## Computed density of states near the Fermi level and net spin moment per atom for a set of crystals that contain cobalt

For 11 crystals that contain cobalt, the density of states near the Fermi level and net spin moment per atom were calculated with revTPSS in VASP, and the table gathers the results. All geometries had first been relaxed with r2SCAN, a different method from the one used here. No calculation is behind the mean atomic mass. The formula of each crystal determines it.

| crystal | structure | DOS within 0.2 eV of the Fermi level (states/eV per atom) | net moment per atom (μB) | mean atomic mass (u) |
|---|---|---|---|---|
| Al5CoNi3Cu | P4mm | 0.4 | 0.05 | 43.35 |
| BaSrCo2O6 | P-6m2 | 0.4 | 0.20 | 43.88 |
| TiCo | CsCl type | 0.7 | 0.46 | 53.40 |
| MnCo | CsCl type | 0.8 | 2.03 | 56.94 |
| Fe3Co2Ni | P-3m1 | 1.2 | 2.13 | 57.35 |
| MnFeCo2Ni4 | Pmm2 | 0.8 | 1.49 | 57.93 |
| Fe3Co2Pd | P-3m1 | 1.1 | 2.12 | 65.30 |
| LaCo5 | P6/mmm | 1.6 | 1.22 | 72.26 |
| MnCoPd6 | P4/mmm | 0.9 | 0.96 | 94.05 |
| CoCuRhIr | P3m1 | 0.9 | 0.76 | 104.40 |
| MnCoPt6 | P4/mmm | 0.9 | 0.92 | 160.54 |

Where the density of states near the Fermi level is higher, the net spin moment per atom is usually larger too. The rule does not hold for every pair. MnCoPd6 has a higher density of states near the Fermi level than MnCo (0.9 states/eV per atom against 0.8 states/eV per atom), yet a smaller net spin moment per atom (0.96 μB against 2.03 μB).

At the top stands Fe3Co2Ni, whose net spin moment per atom of 2.13 μB is the largest in the table. At the other end lies Al5CoNi3Cu, at 0.05 μB. A mean net spin moment per atom of 1.91 μB for the 3 crystals that contain iron stands against 0.82 μB for all the others.